The table lists 14 crystals that contain palladium with their transverse speed of sound and elastic constant C11. All values were calculated with SevenNet-0 in SevenNet 0.13.0.

| crystal | transverse speed of sound (km/s) | C11 (GPa) |
|---|---|---|
| Ni2PdPt (I4/mmm) | 2.11 | 262.1 |
| CoNiPd2 (P-6m2) | 2.18 | 213.4 |
| ZnPdPb2O6 (R3) | 2.07 | 195.7 |
| Co3Pd4Sn4 (P3m1) | 1.40 | 158.9 |
| ThPd2Ge2 (I4/mmm) | 1.37 | 156.8 |
| FePd (NiAs type) | 2.21 | 152.9 |
| InAu2Pd (I-4m2) | 0.96 | 143.2 |
| FePd (WC type) | 2.18 | 143.2 |
| SrCaPd8Sn4 (I422) | 1.42 | 124.2 |
| PdPtTe2 (P-3m1) | 0.90 | 118.2 |
| YCdPd (P-62m) | 1.27 | 102.9 |
| PdTe (NiAs type) | 0.86 | 100.4 |
| PdSb3 (Im-3) | 1.30 | 87.3 |
| PdRuSn8 (I-4c2) | 1.15 | 80.3 |

The transverse speed of sound is highest for FePd (NiAs type) (2.21 km/s) and lowest for PdTe (0.86 km/s). In general, a higher elastic constant C11 goes with a higher transverse speed of sound. Co3Pd4Sn4 and FePd (WC type) go against this. Co3Pd4Sn4 has a higher elastic constant C11 (158.9 GPa against 143.2 GPa), yet its transverse speed of sound is lower (1.40 km/s against 2.18 km/s).